Quantum ESPRESSO 7.5 calculations at the PBE level gave the mean nearest-neighbour distance and density of 13 crystals of space group P-6m2 shown in the table. Values of the mean atomic mass follow from the composition and were not obtained from the calculations. The calculated densities are expected to be slightly low, since PBE usually gives volumes slightly larger than measured.

```
crystal    mean nearest-neighbour distance (Å)  mean atomic mass (u)  density (g/cm³)
MgNi4Si                                 2.3611                 47.86            6.781
Rb4CuPBr3                               3.1374                 75.12            2.955
HfRuN2                                  2.2255                 76.89           11.566
PdIrRe6                                 2.6980                176.99           19.854
ZnSiN2                                  1.9323                 30.37            4.875
HfTiN2                                  2.1918                 63.59            9.857
ZnCd5O6                                 2.2178                 60.29            6.494
LiScO2                                  2.0570                 20.97            3.021
GaFe6Bi                                 2.5494                 76.72            9.220
TiWPC                                   2.2492                 68.67            9.092
Zr4AlInC2                               2.5044                 66.34            6.131
YAlN2                                   2.1703                 35.98            4.203
LiNi6P4                                 2.2860                 43.91            6.147
```

The mean nearest-neighbour distance ranges from 1.9323 Å for ZnSiN2 to 3.1374 Å for Rb4CuPBr3. Crystals with a larger mean nearest-neighbour distance mostly also have a higher mean atomic mass. One exception is Zr4AlInC2. Its mean nearest-neighbour distance is larger than that of HfRuN2 (2.5044 Å against 2.2255 Å), but its mean atomic mass, 66.34 u, is lower than that of HfRuN2, 76.89 u.